Electron affinity, ionisation energy, surface energy and minimum direct gap across films with (11-20) faces

The table lists the electron affinity, ionisation energy, surface energy and minimum direct gap of 8 films with (11-20) faces, which we calculate with r2SCAN in VASP.

```
crystal          crystal structure    film  electron affinity (eV)  ionisation energy (eV)  surface energy (J/m²)  minimum direct gap (eV)
ZnCdSeS(11-20)                 R3m  10.0 Å                     4.0                     6.0                   0.28                      2.0
MgZnO2(11-20)                 P3m1   6.5 Å                     3.2                     5.9                   1.35                      2.7
MgCdTe2(11-20)                 R3m   9.2 Å                     3.5                     5.9                   0.32                      2.4
Cd2PCl(11-20)                 P3m1   6.4 Å                     4.1                     5.5                   0.29                      1.4
GaIn4P5(11-20)                 R3m   8.2 Å                     3.8                     5.5                   0.69                      1.7
AlGa2As3(11-20)               P3m1   6.0 Å                     4.8                     5.4                   0.81                      0.9
BaAgBi(11-20)             P6_3/mmc   9.8 Å                     3.0                     3.6                   0.64                      0.6
Cs2PtC2(11-20)               P-3m1   5.8 Å                     0.3                     1.0                   0.21                      1.3
```

The ionisation energy ranges from 1.0 eV for Cs2PtC2(11-20) to 6.0 eV for ZnCdSeS(11-20). The ionisation energy and the minimum direct gap follow a common tendency, with a higher ionisation energy generally going with a larger minimum direct gap. Compared with MgZnO2(11-20), ZnCdSeS(11-20) has a higher ionisation energy (6.0 eV against 5.9 eV) but a smaller minimum direct gap (2.0 eV against 2.7 eV), contrary to the trend. The 3 crystals that contain cadmium have a mean ionisation energy of 5.8 eV, and the others one of 4.3 eV.